**The surface energy, work function and mean nearest-neighbour distance of films that contain titanium from calculation**

For 11 films that contain titanium, the surface energy, work function and mean nearest-neighbour distance were computed with VASP 6.6.1 using r2SCAN. The values are collected in the table below.

```
crystal	crystal structure	film	surface energy (J/m²)	work function (eV)	mean nearest-neighbour distance (Å)
Ti2TaW3(11-20)	P3m1	4.5 Å	2.75	4.573	2.564
TiTaCN(11-20)	R3m	7.7 Å	3.18	3.526	2.075
TiAlN2(11-20)	R-3m	8.7 Å	3.12	3.833	1.992
TiRu(110)	CsCl type	6.5 Å	2.82	4.628	2.611
Ti3Sn(0001)	P6_3/mmc	9.4 Å	1.68	4.343	2.813
TiNbSi3Ge(100)	C2	6.3 Å	1.94	4.306	2.559
TiWO4(100)	Pmn2_1	8.5 Å	1.36	3.361	1.884
Ti3CN2(010)	Cmmm	12.7 Å	1.64	3.336	2.081
ZrTiSi4(010)	P-1	5.0 Å	1.57	4.147	2.468
Ti2NbCN2(010)	Imm2	6.4 Å	1.56	3.115	2.082
TiTaSi4(100)	C2/m	13.6 Å	1.60	4.354	2.527
```

Where the work function is larger, the mean nearest-neighbour distance is usually larger too. A comparison of TiAlN2(11-20) with Ti2NbCN2(010) runs the other way. With 3.833 eV against 3.115 eV, the work function of TiAlN2(11-20) is larger, while its mean nearest-neighbour distance, 1.992 Å against 2.082 Å, is smaller. Another departure concerns Ti2TaW3(11-20), whose work function of 4.573 eV is larger than the 4.343 eV of Ti3Sn(0001). Even so, the mean nearest-neighbour distance of Ti2TaW3(11-20) (2.564 Å) is smaller than that of Ti3Sn(0001) (2.813 Å). No crystal in the table exceeds Ti3Sn(0001) in mean nearest-neighbour distance (2.813 Å), and none falls below TiWO4(100) (1.884 Å).